Worked example: the longitudinal speed of sound, Debye temperature and shear modulus of crystals of space group I-4m2

For 14 crystals of space group I-4m2, the longitudinal speed of sound, Debye temperature and shear modulus were computed with PET-OMAD-S. The program used was UPET. The table summarises the results. The mean atomic mass is included for comparison. It is fixed by the formula and is not a computed result.

```
crystal,mean atomic mass (u),longitudinal speed of sound (km/s),elastic Debye temperature (K),shear modulus (GPa)
Hg5Se2S3,125.71,3.03,148,13.6
LiIn2BiS2,84.95,3.13,169,12.1
SrCuAuGe2,98.68,3.47,188,19.0
AlIn2Sb3,103.65,3.81,218,23.2
In5Sb2P3,91.05,4.00,226,22.7
SrCuPdGe2,80.57,4.24,283,36.4
Si2GeSn3,80.82,4.26,251,25.3
Ge5Sn,80.31,4.28,273,31.0
AlGaSbP,62.36,5.02,320,33.4
Ga3As2N,62.17,5.16,359,46.0
Zn4BeS5,43.08,5.74,393,38.2
Al2GaIn2N5,42.34,6.88,528,76.3
TiMoN,52.61,6.92,547,104.3
TiNbCN,41.70,8.52,755,166.5
```

Of the crystals in the table, TiNbCN has the highest shear modulus, 166.5 GPa, and LiIn2BiS2 has the lowest, 12.1 GPa. When we compare Debye temperature and shear modulus, we find that the two tend to rise together: a higher Debye temperature mostly goes with a higher shear modulus.

The trend does not hold for LiIn2BiS2 and Hg5Se2S3. Although the Debye temperature of LiIn2BiS2 is higher (169 K compared with 148 K), its shear modulus of 12.1 GPa is lower than the 13.6 GPa of Hg5Se2S3. Of the crystals in the table, 4 contain nitrogen. Their mean shear modulus is 98.3 GPa, whereas the remaining crystals have a mean of 25.5 GPa.